Calculations with PET-MAD-S 1.6 in UPET 0.3.1 give the mean nearest-neighbour distance and formation energy of the 10 crystals of space group I4/mmm that contain aluminium shown in the table.

\begin{tabular}{lrr}
\hline
crystal & mean nearest-neighbour distance (Å) & formation energy (eV/atom) \\
\hline
Al3Ru2 & 2.5441 & -0.760 \\
LaAl4 & 2.7389 & -0.424 \\
HfAl3 & 2.7771 & -0.418 \\
Al3W & 2.6846 & -0.208 \\
YAl8Cu4 & 2.6121 & -0.343 \\
NbAl3 & 2.7137 & -0.472 \\
Al2Ru & 2.5835 & -0.747 \\
LuAl8Cu4 & 2.6028 & -0.327 \\
Al3Cu2 & 2.5967 & -0.136 \\
Al4Cu & 2.6735 & -0.079 \\
\hline
\end{tabular}

Knowing the mean nearest-neighbour distance of a crystal in this table says little about its formation energy. The highest formation energy in the table belongs to Al4Cu, with -0.079 eV/atom. The lowest belongs to Al3Ru2, with -0.760 eV/atom. Of the crystals in the table, 4 contain copper. Their mean formation energy is -0.221 eV/atom, against -0.505 eV/atom for the others.